The following table gives volume per atom and shear modulus for 12 crystals of three elements. Each value is a calculated one. The method is PET-OMAD-S, and the program is UPET.

<table>
<tr><th>crystal</th><th>volume per atom (Å³)</th><th>shear modulus (GPa)</th></tr>
<tr><td>Ta3WC4 (Pm-3m)</td><td>10.8</td><td>150</td></tr>
<tr><td>RbInSe2 (R-3m)</td><td>28.2</td><td>18</td></tr>
<tr><td>Nb3MoN4 (Pm-3m)</td><td>10.4</td><td>128</td></tr>
<tr><td>Ta3Al3N8 (R-3m)</td><td>10.8</td><td>110</td></tr>
<tr><td>WTeS (F-43m)</td><td>21.8</td><td>24</td></tr>
<tr><td>Sc4SbAs3 (Pm-3m)</td><td>21.1</td><td>44</td></tr>
<tr><td>Nb4C3N2 (C2/m)</td><td>11.6</td><td>158</td></tr>
<tr><td>YInN2 (P2_1/m)</td><td>13.5</td><td>97</td></tr>
<tr><td>Nb2AsC (P6_3/mmc)</td><td>14.1</td><td>117</td></tr>
<tr><td>LiSnSb (Cmc2_1)</td><td>24.3</td><td>14</td></tr>
<tr><td>LiCuCl2 (Pmn2_1)</td><td>19.2</td><td>8</td></tr>
<tr><td>W2TeO9 (Cmmm)</td><td>15.2</td><td>104</td></tr>
</table>

The volume per atom ranges from 10.4 Å³ for Nb3MoN4 to 28.2 Å³ for RbInSe2. In most cases, a higher shear modulus comes with a smaller volume per atom. RbInSe2 and LiCuCl2 go against this trend. RbInSe2 has the higher shear modulus of the two, 18 GPa against 8 GPa. Yet its volume per atom is larger: 28.2 Å³ against 19.2 Å³. We can split the table in two. The 4 crystals that contain nitrogen average 11.6 Å³ in volume per atom. The others average 19.3 Å³.